**Table of transverse speed of sound, elastic constant C11 and longitudinal speed of sound for crystals of two elements**

For 17 crystals of two elements, the table gives the transverse speed of sound, elastic constant C11 and longitudinal speed of sound, all calculated in the unnamed code at the r2SCAN level.

| crystal | structure | transverse speed of sound (km/s) | C11 (GPa) | longitudinal speed of sound (km/s) |
|---|---|---|---|---|
| FeSn | CsCl type | 2.2 | 283.7 | 4.8 |
| InAs | wurtzite | 2.3 | 97.7 | 4.1 |
| WO3 | P6/mmm | 4.4 | 406.1 | 7.5 |
| ScCo | CsCl type | 3.4 | 227.4 | 6.2 |
| YRh | CsCl type | 2.1 | 163.5 | 4.6 |
| MnB | I4_1/amd | 5.5 | 466.9 | 8.9 |
| Ga2O3 | R-3c | 4.0 | 412.0 | 7.6 |
| In2Au | CdI2 type | 1.0 | 50.0 | 2.5 |
| Nb3W | P4/mmm | 1.7 | 295.8 | 4.7 |
| InAg3 | Cu3Au type | 1.5 | 103.1 | 3.5 |
| GeO2 | rutile | 4.9 | 327.9 | 8.5 |
| Al4Pt | I4/mmm | 2.9 | 178.6 | 5.5 |
| GaPt3 | Cu3Au type | 2.2 | 333.1 | 4.4 |
| CuIr | P4/mmm | 2.2 | 384.9 | 4.7 |
| CuBr | zinc blende | 1.5 | 57.9 | 3.5 |
| Nb2W3 | I4/mmm | 2.7 | 440.8 | 5.2 |
| NiS | NiAs type | 1.7 | 189.0 | 5.4 |

Among these, MnB has the highest elastic constant C11 (466.9 GPa) and In2Au has the lowest elastic constant C11 (50.0 GPa). The elastic constant C11 and the longitudinal speed of sound mostly move together, so a higher elastic constant C11 usually means a higher longitudinal speed of sound.

GaPt3 doesn't follow this tendency: its elastic constant C11 is higher than that of Al4Pt (333.1 GPa against 178.6 GPa), yet its longitudinal speed of sound is lower (4.4 km/s against 5.5 km/s). The same happens with CuIr and ScCo: CuIr has the higher elastic constant C11, 384.9 GPa versus 227.4 GPa, while its longitudinal speed of sound is lower, 4.7 km/s versus 6.2 km/s. The elastic constant C11 hardly tells GeO2 and GaPt3 apart (327.9 GPa against 333.1 GPa). The longitudinal speed of sound does, with 8.5 km/s against 4.4 km/s.